Calculated values of the bulk modulus, shear modulus and effective electron mass follow for 6 crystals of space group P2_1/c. The method is rVV10, and the program is the unnamed code.

| crystal | bulk modulus (GPa) | shear modulus (GPa) | electron mass (mₑ) |
|---|---|---|---|
| Ge2SeS | 28.87 | 16.2 | 0.33 |
| ZnPb2H6 | 16.70 | 9.5 | 0.34 |
| C5Br4 | 14.21 | 4.6 | 1.23 |
| PbHCl2 | 14.13 | 5.8 | 0.64 |
| H4C5 | 12.09 | 5.5 | 3.51 |
| As2TeH4C | 8.26 | 3.1 | 0.96 |

The highest bulk modulus belongs to Ge2SeS (28.87 GPa), the lowest bulk modulus to As2TeH4C (8.26 GPa). A higher bulk modulus generally goes with a higher shear modulus.

Compare C5Br4 with PbHCl2: the bulk modulus is 14.21 GPa and 14.13 GPa, so C5Br4 has the higher bulk modulus. The shear modulus of C5Br4 (4.6 GPa) is nevertheless lower than that of PbHCl2 (5.8 GPa). Of the crystals in the table, 3 contain carbon. Their mean bulk modulus is 11.52 GPa, against 19.90 GPa for the remaining ones.